# Calculated net spin moment per atom, work function and mean nearest-neighbour distance of films that contain cobalt

Values: net spin moment per atom, work function and mean nearest-neighbour distance of 9 films that contain cobalt, obtained from PBEsol calculations run in the unnamed code.

| crystal | crystal structure | film | net moment per atom (μB) | work function (eV) | mean nearest-neighbour distance (Å) |
|---|---|---|---|---|---|
| Al5CoRu4(110) | P4/mmm | 6.3 Å | 0.07 | 4.825 | 2.525 |
| Co2Ni2PtRu(001) | – | 10 Å, Ru at the surface | 1.09 | 5.005 | 2.488 |
| Co3IrRu2(10-10) | P-3m1 | 6.8 Å | 0.83 | 4.784 | 2.453 |
| MnFeCo2Ni2Pt2(110) | – | 8 Å, Fe at the surface | 1.48 | 5.180 | 2.450 |
| Al4Co3Ni2Ru3(100) | P2/m | 6.1 Å | 0.37 | 4.877 | 2.431 |
| Mn2FeCoPd2Si2(110) | – | 8 Å, Co at the surface | 1.12 | 4.767 | 2.428 |
| AlCo3Cu5(100) | – | 8 Å, Co at the surface | 0.51 | 4.569 | 2.424 |
| Co2NiMo2(110) | I4/mmm | 3.7 Å | 0.73 | 4.505 | 2.374 |
| Co6Cu(11-20) | R-3m | 3.7 Å | 1.54 | 4.466 | 2.301 |

The largest work function belongs to MnFeCo2Ni2Pt2(110) (5.180 eV), the smallest to Co6Cu(11-20) (4.466 eV). Where the work function is larger, the mean nearest-neighbour distance tends to be larger too. The trend fails for MnFeCo2Ni2Pt2(110) against Al5CoRu4(110). With the larger work function (5.180 eV against 4.825 eV), MnFeCo2Ni2Pt2(110) has the smaller mean nearest-neighbour distance (2.450 Å against 2.525 Å). A further exception concerns Al4Co3Ni2Ru3(100) and Co3IrRu2(10-10). Although the work function of Al4Co3Ni2Ru3(100) is larger (4.877 eV against 4.784 eV), its mean nearest-neighbour distance is smaller (2.431 Å against 2.453 Å).